## Results for crystals that contain phosphorus: band gaps

For 12 crystals that contain phosphorus, I calculated the band gaps with PBE+D3(BJ) as implemented in GPAW 26.7.0. The results are collected in the following table. The structures used here are those obtained from an earlier relaxation with PBEsol. I derived the mean atomic mass from the chemical formula, not from the calculations.

| crystal | band gap (eV) | mean atomic mass (u) |
|---|---|---|
| AlGa2As2P (C2) | 1.347 | 57.9 |
| Ga2AsP (I-42d) | 1.232 | 61.3 |
| Al4GaInP6 (P3m1) | 1.164 | 39.9 |
| AlGaAsP (Pmc2_1) | 1.156 | 50.7 |
| AlGaIn6P8 (Pm) | 0.842 | 64.6 |
| Ga3InAs2P2 (Pmm2) | 0.692 | 67.0 |
| Ga3In2As3P2 (Cm) | 0.502 | 72.6 |
| AlIn2Sb2P (I-4m2) | 0.268 | 88.5 |
| NaHgP (P6_3mc) | 0.000 | 84.9 |
| InBSbP (Pmm2) | 0.000 | 69.6 |
| In3BP4 (Pmmm) | 0.000 | 59.9 |
| In4As3P (P-43m) | 0.000 | 89.4 |

Of the crystals in the table, 7 contain gallium. Their mean band gap is 0.991 eV, while that of the others is 0.054 eV. Crystals with a larger band gap tend to have a lower mean atomic mass, although the trend is not without exceptions. The tendency does not hold for Ga3In2As3P2 and In3BP4. The band gap of Ga3In2As3P2 is larger (0.502 eV, against 0.000 eV for In3BP4). Its mean atomic mass is higher (72.6 u, against 59.9 u).